# Results for films with (001) faces: surface energy and mean nearest-neighbour distance

Listed here are the surface energy and mean nearest-neighbour distance of 11 films with (001) faces. Each value was computed with PBE in VASP 6.6.1.

```
crystal	crystal structure	film	surface energy (J/m²)	mean nearest-neighbour distance (Å)
CdSnO3(001)	C2/m	7.2 Å	0.8	2.07
CoNiAs2(001)	Pnnm	7.2 Å	1.0	2.33
TiO2(001)	I4_1/amd	9.7 Å	1.0	1.95
ScN(001)	rock salt	11.2 Å	1.2	2.21
ZnBi2O6(001)	P4_2/mnm	19.9 Å	1.4	2.10
ZrTa2Si6(001)	C222	13.4 Å	2.3	2.60
Fe2Co3(001)	I4/mmm	7.1 Å	2.4	2.40
WSi2(001)	I4/mmm	3.9 Å	2.4	2.53
TiTa2Si6(001)	C222	19.8 Å	2.4	2.58
Fe4Ni(001)	I4/mmm	7.1 Å	2.5	2.44
Tc(001)	fcc	9.7 Å	2.9	2.65
```

- Crystals with a higher surface energy mostly have a larger mean nearest-neighbour distance too.
- Compare Fe4Ni(001) and ZrTa2Si6(001). The surface energy is higher for Fe4Ni(001) (2.5 J/m²) than for ZrTa2Si6(001) (2.3 J/m²). The mean nearest-neighbour distance is smaller for Fe4Ni(001) (2.44 Å) than for ZrTa2Si6(001) (2.60 Å).
- Tc(001) has the largest mean nearest-neighbour distance in the table, 2.65 Å. TiO2(001) has the smallest mean nearest-neighbour distance, 1.95 Å.